Calculated with PBEsol in VASP: change in volume per atom, distance to the site's neighbours and density of states near the Fermi level of 12 point defects in crystals that contain germanium.

```
crystal	crystal structure	defect	change in volume (%)	mean distance to neighbours (Å)	DOS within 0.4 eV of the Fermi level (states/eV per atom)
Hf4Ni7Ge6	Im-3m	14.3% Pd	2.20	2.53	0.72
PdPtSiGe	Pm	25% Ga	-0.62	2.66	0.25
Hf4Co7Ge6	Im-3m	25% Ti	-1.65	2.72	0.51
Ti4Si3Ge	P2/m	6.25% Ta	0.39	2.78	0.58
Ti3MoSi3Ge	Pmm2	8.33% Ga, −2.4% biaxial strain in the (001) plane	0.43	2.75	0.64
SiGe2Sn	R3m	6.25% C	-3.67	2.19	0.10
HfTiSiGe	Pmmm	25% Ga	-0.31	2.82	0.56
Pt4Si3Ge	P2_1/m	6.25% Ag	0.65	2.73	0.28
Si3Ge2SnC2	R3m	12.5% P	3.79	2.45	0.13
Co3Pt5Si7Ge	Pm	7.14% Al	0.51	2.57	0.25
WSiGe	I4mm	As-doped, cell of 27 atoms	0.28	2.68	0.22
Si4GeC3	Amm2	In-doped, cell of 32 atoms	2.77	2.27	0.08
```

3.79 % for Si3Ge2SnC2 with 12.5% P is the largest change in volume per atom listed. The smallest is -3.67 %, for SiGe2Sn with 6.25% C. In this table, change in volume per atom and distance to the site's neighbours show no clear relation.